Crystals of space group Imm2: density of states near the Fermi level and density

For 9 crystals of space group Imm2, the density of states near the Fermi level and density were calculated with PBEsol using the unnamed plane-wave code. The results are given below.

```
crystal	DOS within 0.2 eV of the Fermi level (states/eV per atom)	density (g/cm³)
Zr3HfN4	0.257	9.022
KYCuO3	0.157	5.051
In2BAs3	0.032	5.738
Cu2SnO3	0.235	6.334
NiPtMo	0.667	14.368
Cu2GeO3	0.135	5.845
Nb2V2CN3	0.495	7.313
GeSnPb2C2	0.115	8.164
Hf2Ti2VN5	0.509	9.455
```

Of the crystals listed, NiPtMo has the highest density (14.368 g/cm³) and KYCuO3 the lowest density (5.051 g/cm³). Where the density of states near the Fermi level is higher, the density is usually higher as well. The tendency does not hold for KYCuO3 and GeSnPb2C2. The density of states near the Fermi level of KYCuO3 is higher, 0.157 states/eV per atom against 0.115 states/eV per atom, but its density, 5.051 g/cm³, is lower than that of GeSnPb2C2, 8.164 g/cm³. For the 3 crystals that contain copper, the mean density is 5.743 g/cm³. For the remaining crystals it is 9.010 g/cm³.